# Volume per atom and longitudinal speed of sound computed for crystals that contain sodium

We used UPET 0.3.1 with PET-MAD-S 1.6 to calculate the volume per atom and longitudinal speed of sound of 13 crystals that contain sodium, and the table summarizes what came out.

```
crystal                     volume per atom (Å³)  longitudinal speed of sound (km/s)
NaLaTeSe (R3m)                              31.2                                3.46
Na6BiAs (P-6m2)                             27.7                                3.26
NaSn3 (Cu3Au type)                          26.1                                3.21
NaMoSe3 (cubic perovskite)                  24.8                                3.94
NaLiSn4As4 (P2/m)                           24.7                                3.40
KNa3Ga6 (I4mm)                              24.2                                3.75
NaHgAsS3 (Cc)                               23.7                                3.02
NaAu2 (cubic Laves)                         20.3                                3.13
RbNaF2 (P4/mmm)                             18.6                                4.29
CsNaGeH6 (F-43m)                            16.1                                3.09
Na3ClF2 (C2/m)                              15.4                                4.84
NaAgAu2F8 (I422)                            14.3                                3.17
NaF (rock salt)                             12.1                                5.87
```

At one end of the range sits NaLaTeSe, whose volume per atom is 31.2 Å³, and at the other end sits NaF, with 12.1 Å³. We see no clear connection between the volume per atom and the longitudinal speed of sound among these crystals. Taken as a group, the 4 crystals that contain fluorine average 15.1 Å³ in volume per atom, against 24.3 Å³ for all other entries.